Point defects in crystals that contain aluminium, with calculated maximum atomic spin moment and gap between filled and empty levels

The maximum atomic spin moment and gap between filled and empty levels listed here for 7 point defects in crystals that contain aluminium are calculated values. We obtained them with vdW-DF-cx in SIESTA. The structures used here are not relaxed with the same method. They were relaxed earlier with PBEsol.

```
crystal	crystal structure	defect	max. spin moment of an atom (μB)	gap between filled and empty levels (eV)
AlN	wurtzite	Ge-doped, cell of 48 atoms	0.22	0.00
BaAl2B2O7	R32	Ba vacancy, cell of 47 atoms	0.20	0.00
ScAlGa2O6	R3	Cd-doped, cell of 40 atoms	0.10	0.00
TaAlO4	Cmmm	W-doped, cell of 24 atoms	0.50	0.06
Al3NO3	R-3m	N vacancy, cell of 55 atoms	0.36	0.22
ScAl2GaN4	Pm	C-doped, +3% biaxial strain in the (010) plane, cell of 32 atoms	0.49	0.54
Al2O3	R-3c	N-doped, cell of 40 atoms	0.74	0.88
```

As a rule, the gap between filled and empty levels is larger where the maximum atomic spin moment is larger. This is a tendency, not a strict law. W-doped TaAlO4 and the N vacancy in Al3NO3 go against this tendency. W-doped TaAlO4 has the larger maximum atomic spin moment of the two (0.50 μB against 0.36 μB), yet its gap between filled and empty levels (0.06 eV) is smaller than that of the N vacancy in Al3NO3 (0.22 eV).